Using GPAW 26.7.0 with LDA, ionisation energy, minimum direct gap and electron affinity were computed for 7 sheets that contain oxygen, and these values make up the table below. The crystal structures used here had previously been relaxed with r2SCAN+rVV10.

```
crystal          form  ionisation energy (eV)  minimum direct gap (eV)  electron affinity (eV)
HfSnO3       2 layers                   5.215                      3.3                   2.760
PbO      single layer                   5.104                      2.8                   2.463
B2O3     single layer                   7.415                      5.8                   2.268
CdH2O2       2 layers                   4.481                      1.9                   2.588
SnPHO3       2 layers                   6.015                      3.9                   2.437
GeO          3 layers                   5.139                      1.2                   4.081
MoO3         2 layers                   8.745                      2.6                   6.972
```

Electron affinity and minimum direct gap tend to move in opposite directions here, a larger electron affinity mostly coming with a smaller minimum direct gap. Compare HfSnO3 with PbO. With 2.760 eV against 2.463 eV, HfSnO3 has the larger electron affinity, and still its minimum direct gap is larger: 3.3 eV against 2.8 eV. At the top of the range stands B2O3, with a minimum direct gap of 5.8 eV. At the bottom stands GeO, with 1.2 eV.